Here are the density of states near the Fermi level, lattice parameter a and density for 10 crystals of space group Fd-3m. All values were calculated with r2SCAN, using the unnamed plane-wave code.

```
crystal,DOS within 0.2 eV of the Fermi level (states/eV per atom),a (Å),density (g/cm³)
Ir,1.622,7.158,20.884
LiCd,0.314,6.673,5.337
MgAl,0.411,6.704,2.261
Co,0.782,6.467,8.684
LiAl,0.135,6.342,1.766
TiW,1.390,6.355,11.995
LiZn,0.292,6.098,4.237
Nb,0.964,7.662,8.232
InCd,0.389,7.330,7.664
Pd,1.300,7.238,11.184
```

Crystals with a higher density mostly have a higher density of states near the Fermi level as well. LiCd and MgAl go against this. The density of LiCd is higher (5.337 g/cm³ against 2.261 g/cm³), but its density of states near the Fermi level is lower than that of MgAl (0.314 states/eV per atom against 0.411 states/eV per atom).

On average, the density of states near the Fermi level is 0.247 states/eV per atom for the 3 crystals that contain lithium and 0.980 states/eV per atom for the remaining ones. Of all the crystals here, Ir has the highest density of states near the Fermi level (1.622 states/eV per atom), while LiAl has the lowest (0.135 states/eV per atom).